Values of distance to the site's neighbours and change in volume per atom for point defects in crystals that contain sodium

This table gives calculated distance to the site's neighbours and change in volume per atom for 13 point defects in crystals that contain sodium. The calculations used PET-OMat-S and were run in UPET.

```
crystal     crystal structure                                                             defect  mean distance to neighbours (Å)  change in volume (%)
Na2ScPCO7              P2_1/m                                         As-doped, cell of 48 atoms                            1.715                 1.681
NaCrO2                   C2/m                                         Sr-doped, cell of 32 atoms                            2.433                 2.575
NaCoF4                   Cmmm                                                              25% O                            1.618                -2.556
NaCdO2                   R-3m                                                           14.3% Mn                            1.963                -2.573
Na3LiI4                 P-43m                                         Cd-doped, cell of 32 atoms                            2.930                 1.919
Na2Li2TeSe                R3m                                                           12.5% Zn                            3.150                -1.615
NaNbO3                    R3c                                                            8.33% N                            2.019                 1.159
Na2MoO4                spinel                                         Mn-doped, cell of 28 atoms                            2.255                -3.079
NaRhO2                   R-3m                   14.3% Mg, −3% biaxial strain in the (0001) plane                            2.193                -2.102
NaCoO2               P6_3/mmc                                         Zn-doped, cell of 32 atoms                            2.073                 2.145
NaZnP                  P4/nmm  Cu-doped, +3% biaxial strain in the (001) plane, cell of 24 atoms                            2.525                -0.284
Na2TiCuS4               P-6m2                                                           6.25% Cl                            2.404                 0.659
NaNbWO6                    R3                                         Mo-doped, cell of 36 atoms                            1.943                 0.123
```

Within this set, the change in volume per atom does not follow the distance to the site's neighbours in any recognizable way.